# Sheets that contain sulfur: interlayer binding energy, layer spacing, minimum direct gap and mean nearest-neighbour distance

Tabulated are calculated interlayer binding energy, layer spacing, minimum direct gap and mean nearest-neighbour distance (r2SCAN+D3(BJ), VASP 6.6.1) for 7 sheets that contain sulfur.

| crystal | form | binding energy of the two layers (J/m²) | layer spacing (Å) | minimum direct gap (eV) | mean nearest-neighbour distance (Å) |
|---|---|---|---|---|---|
| Bi2Te2S | turned 180°, Te over S | 0.298 | 10.2577 | 0.99 | 3.02 |
| Bi2S3 | parallel, S over Bi | 0.281 | 9.5020 | 1.19 | 2.77 |
| In2SeS | parallel, S over In | 0.249 | 8.3170 | 1.66 | 2.58 |
| GaS | turned 180°, S over Ga | 0.262 | 7.7968 | 2.80 | 2.33 |
| SnSeS | turned 180°, Se over S | 0.166 | 6.8595 | 1.42 | 2.63 |
| SnS2 | turned 180°, S over S | 0.162 | 6.6848 | 2.12 | 2.57 |
| HfSeS | turned 180°, Se over Hf | 0.297 | 6.1376 | 1.93 | 2.58 |

Where the minimum direct gap is larger, the mean nearest-neighbour distance is usually smaller. GaS has the largest minimum direct gap (2.80 eV), Bi2Te2S the smallest (0.99 eV).